All longitudinal speed of sound and Debye temperature values for the 9 crystals that contain arsenic below were calculated in tblite 0.8.0 at the GFN1-xTB level.

```
crystal             longitudinal speed of sound (km/s)  elastic Debye temperature (K)
Ga2InAs3 (P3m1)                                  4.094                         239.29
Ga4SbAs5 (Cm)                                    4.250                         256.57
Al2Ga2SbAs3 (Cmm2)                               4.393                         254.84
AlGa2As3 (Cc)                                    4.589                         293.46
Al2Ga2SbAsP2 (Pm)                                5.139                         320.77
Al2GaAs2P (P1)                                   5.309                         337.77
Al2AsP (Pmn2_1)                                  6.041                         391.36
Al4AsP2N (Pm)                                    6.350                         416.07
Al4AsP3 (R3m)                                    6.603                         435.26
```

Of all the crystals in the table, Al4AsP3 shows the highest Debye temperature (435.26 K) and Ga2InAs3 the lowest (239.29 K). There is a general tendency for the Debye temperature to be higher in crystals whose longitudinal speed of sound is higher. The tendency does not hold for every pair. Al2Ga2SbAs3 has the higher longitudinal speed of sound (4.393 km/s against 4.250 km/s for Ga4SbAs5), yet its Debye temperature of 254.84 K is lower than that of Ga4SbAs5, at 256.57 K.